Calculated shear modulus, density of states near the Fermi level and Debye temperature for crystals that contain tantalum

Using VASP 6.6.1 with PBEsol, we obtained the shear modulus, density of states near the Fermi level and Debye temperature of 15 crystals that contain tantalum, listed in the table below.

```
crystal                   shear modulus (GPa)  DOS within 0.2 eV of the Fermi level (states/eV per atom)  elastic Debye temperature (K)
TaFe3 (Cu3Au type)                       87.1                                                      1.068                            392
Ta2Co5Ir (Amm2)                         139.3                                                      0.882                            448
TaCu (P4/mmm)                            62.3                                                      0.845                            290
TaNb2Ru2W (P4mm)                         82.5                                                      0.819                            334
TaPt (Pmma)                             120.7                                                      0.784                            328
Ta2Ag3 (I4/mmm)                          49.3                                                      0.750                            250
TaW3 (P4_2/mmc)                         113.4                                                      0.645                            325
ZrTaGe2 (P4/mmm)                         60.2                                                      0.512                            320
HfTaGe2 (P4/mmm)                         62.6                                                      0.500                            296
TaMo3 (P4/mmm)                          116.4                                                      0.490                            408
TaAl5CuW (P4/mmm)                        95.3                                                      0.377                            468
KTaS3 (cubic perovskite)                 45.7                                                      0.352                            367
TaW2C3 (P-6m2)                          242.5                                                      0.346                            599
HfTaC2 (P-4m2)                           69.3                                                      0.328                            347
CsLaTa2O6 (Fm-3m)                        90.0                                                      0.294                            442
```

Of all entries, TaW2C3 has the highest shear modulus, 242.5 GPa, and KTaS3 the lowest, 45.7 GPa. Crystals with a higher Debye temperature mostly have a higher shear modulus as well. An exception appears between TaFe3 (Debye temperature 392 K, shear modulus 87.1 GPa) and TaPt (Debye temperature 328 K, shear modulus 120.7 GPa). The Debye temperature is higher for TaFe3, but its shear modulus is lower. Averaged over the 4 crystals that contain tungsten, the shear modulus is 133.4 GPa. The remaining crystals average 82.1 GPa. It remains open from these calculations whether all of the crystals can be made, since some exist only on paper.